**Band gap and mean nearest-neighbour distance of films that contain magnesium**

This update covers 8 films that contain magnesium, with the band gap and mean nearest-neighbour distance of each calculated with PBEsol in the unnamed plane-wave code.

| crystal | crystal structure | film | band gap (eV) | mean nearest-neighbour distance (Å) |
|---|---|---|---|---|
| MgF2(101) | rutile | 12.8 Å | 6.102 | 1.96 |
| Mg3ClF5(110) | – | 10 Å, Cl at the surface | 2.751 | 2.02 |
| Mg2ZnCdO4(11-20) | P3m1 | 5.0 Å | 1.708 | 1.94 |
| Mg3BrF5(110) | – | 10 Å, Br at the surface | 1.113 | 2.04 |
| LaYMg4Zn4(100) | – | 9 Å, Y at the surface | 0.000 | 2.70 |
| LaMg4ScZn4(100) | – | 9 Å, Sc at the surface | 0.000 | 2.68 |
| LaCeMg4Zn4(100) | – | 9 Å, Ce at the surface | 0.000 | 2.71 |
| LaMg2Zn2(100) | – | 9 Å, La at the surface | 0.000 | 2.72 |

LaMg2Zn2(100) comes out on top for mean nearest-neighbour distance with 2.72 Å, while Mg2ZnCdO4(11-20) sits at the bottom with 1.94 Å. As a rough rule here, the larger the band gap, the smaller the mean nearest-neighbour distance. A case that breaks the pattern is MgF2(101) next to Mg2ZnCdO4(11-20). Its band gap is larger, 6.102 eV compared with 1.708 eV, and still its mean nearest-neighbour distance is larger, 1.96 Å compared with 1.94 Å.